**Computed surface energy and mean nearest-neighbour distance for films that contain carbon**

The table below lists the surface energy and mean nearest-neighbour distance of 14 films that contain carbon, calculated with PBEsol in the unnamed plane-wave code.

| crystal | crystal structure | film | surface energy (J/m²) | mean nearest-neighbour distance (Å) |
|---|---|---|---|---|
| Zr2AlC(10-10) | P6_3/mmc | 5.7 Å | 2.272 | 2.35 |
| GeSn2C(10-10) | P6_3mc | 16.9 Å | 0.446 | 2.31 |
| TiAl2W3C2(11-20) | P3m1 | 4.5 Å | 2.839 | 2.20 |
| W2SiC(11-20) | P-6m2 | 7.4 Å | 2.882 | 2.19 |
| Hf2TiC3(001) | I4/mmm | 13.5 Å | 1.834 | 2.18 |
| ScIn3C3(11-20) | P-6m2 | 5.7 Å | 1.130 | 2.14 |
| TiC(001) | rock salt | 12.9 Å | 1.893 | 2.11 |
| WMo3C4(100) | Imm2 | 7.2 Å | 3.838 | 2.10 |
| Si3GeC(010) | Cm | 7.1 Å | 1.347 | 2.01 |
| Si3GeSnC3(11-20) | R3m | 8.4 Å | 1.119 | 1.95 |
| TaSiC2(11-20) | R3m | 6.4 Å | 2.064 | 1.88 |
| MoSiC2(11-20) | P3m1 | 4.6 Å | 2.146 | 1.86 |
| ZrCoBC(100) | P4/nmm | 10.1 Å | 3.156 | 1.82 |
| LuC2(100) | I4/mmm | 8.8 Å | 1.467 | 1.66 |

Among these crystals, Zr2AlC(10-10) has the largest mean nearest-neighbour distance, at 2.35 Å, and LuC2(100) the smallest, at 1.66 Å. Within this set, the surface energy does not follow the mean nearest-neighbour distance in any clear way. The surface energy of TiC(001) is 1.893 J/m² and that of WMo3C4(100) is 3.838 J/m², a clear difference, even though their mean nearest-neighbour distance is nearly equal at 2.11 Å and 2.10 Å.